Table of minimum direct gaps for crystals that contain magnesium

For 10 crystals that contain magnesium, we worked out the minimum direct gaps. The method was PBEsol, and the program was Quantum ESPRESSO 7.5. The table shows the values. The structures used here come from an earlier relaxation with PBE. The column with the mean atomic mass needs no calculation. The formula is enough to find it.

| crystal | structure | mean atomic mass (u) | minimum direct gap (eV) |
|---|---|---|---|
| Li2Mg2Pb2O5 | P-3m1 | 51 | 0.66 |
| MgZnRh4O8 | F-43m | 45 | 0.72 |
| Mg3ZnO4 | P-43m | 25 | 2.57 |
| Mg6ZnCdO8 | P4/mmm | 28 | 2.81 |
| MgZn2O3 | P6_3mc | 34 | 1.25 |
| MgZn2O3 | Imm2 | 34 | 1.35 |
| Mg3ZnO4 | C2/m | 25 | 3.43 |
| MgO | wurtzite | 20 | 3.29 |
| Mg3Zn3N4 | P2/m | 33 | 0.91 |
| MgH4Cl2O2 | C2/m | 15 | 5.31 |

Of all the crystals, MgH4Cl2O2 has the largest minimum direct gap (5.31 eV). Li2Mg2Pb2O5 has the smallest minimum direct gap (0.66 eV). The minimum direct gap and the mean atomic mass tend to move in opposite directions. A crystal with a larger minimum direct gap usually has a lower mean atomic mass. The trend does not hold for MgZn2O3 (Imm2) and Mg3Zn3N4. MgZn2O3 (Imm2) has a minimum direct gap of 1.35 eV and Mg3Zn3N4 one of 0.91 eV. Still, the mean atomic mass of MgZn2O3 (Imm2) is higher: 34 u against 33 u.